The mean nearest-neighbour distance, transverse speed of sound and elastic constant C11 of 12 crystals of space group P3m1 were calculated with PBE, using CP2K 2026.2, and are collected in the table.

```
crystal   mean nearest-neighbour distance (Å)  transverse speed of sound (km/s)  C11 (GPa)
LuYO3                                   2.255                              2.32      252.5
ScInN2                                  2.130                              3.08      211.2
YGaN2                                   2.049                              2.74      176.1
GaAlP2                                  2.386                              3.93      149.9
Al2AsP                                  2.415                              3.80      136.9
ZnCdO2                                  2.053                              2.06      130.4
Al3SbAs2                                2.515                              3.07      111.5
InSbAsN                                 2.381                              1.83       89.8
In2BAs3                                 2.394                              2.17       79.7
ZnCd2Se3                                2.594                              1.82       72.3
GePb2C                                  2.479                              1.58       71.9
CdHg2Se3                                2.708                              1.43       66.9
```

The elastic constant C11 of LuYO3, 252.5 GPa, is the highest elastic constant C11 in the set. At the other end lies CdHg2Se3, with 66.9 GPa. Crystals with a higher transverse speed of sound tend to have a higher elastic constant C11. Comparing Al2AsP with LuYO3 gives a counterexample. The transverse speed of sound of Al2AsP (3.80 km/s) exceeds that of LuYO3 (2.32 km/s), while the elastic constant C11 of Al2AsP (136.9 GPa) is lower than that of LuYO3 (252.5 GPa).